I ran WC calculations in FLEUR MaX-R8.1 for 13 crystals of space group I-42d, and the table gives their minimum direct gaps. The geometries come from a prior relaxation carried out with r2SCAN. I did not calculate the mean atomic mass. It comes directly from the chemical formula.

| crystal | minimum direct gap (eV) | mean atomic mass (u) |
|---|---|---|
| MgHgTe2 | 0.70 | 120.02 |
| AlAuTe2 | 0.20 | 119.79 |
| GaAgTe2 | 0.21 | 108.20 |
| GaAgSe2 | 0.23 | 83.88 |
| GeSe2 | 1.73 | 76.86 |
| CdSiAs2 | 0.50 | 72.58 |
| Mg2TeSe | 2.20 | 63.80 |
| CdGeP2 | 0.72 | 61.75 |
| CuBSe2 | 1.38 | 58.07 |
| ZnGeP2 | 1.27 | 49.99 |
| ScCuS2 | 1.33 | 43.16 |
| Mg2SeS | 2.81 | 39.91 |
| GaAlP2 | 1.48 | 39.66 |

The mean atomic mass and the minimum direct gap tend to move in opposite directions in this set. GeSe2 does not follow this: its mean atomic mass is higher than that of ZnGeP2 (76.86 u against 49.99 u), yet its minimum direct gap is larger (1.73 eV against 1.27 eV). I found a further exception in Mg2TeSe and ScCuS2. The mean atomic mass of Mg2TeSe is higher (63.80 u versus 43.16 u for ScCuS2), but its minimum direct gap is larger than that of ScCuS2 (2.20 eV versus 1.33 eV). Of the crystals in the table, Mg2SeS has the largest minimum direct gap, at 2.81 eV, and AlAuTe2 has the smallest minimum direct gap, at 0.20 eV.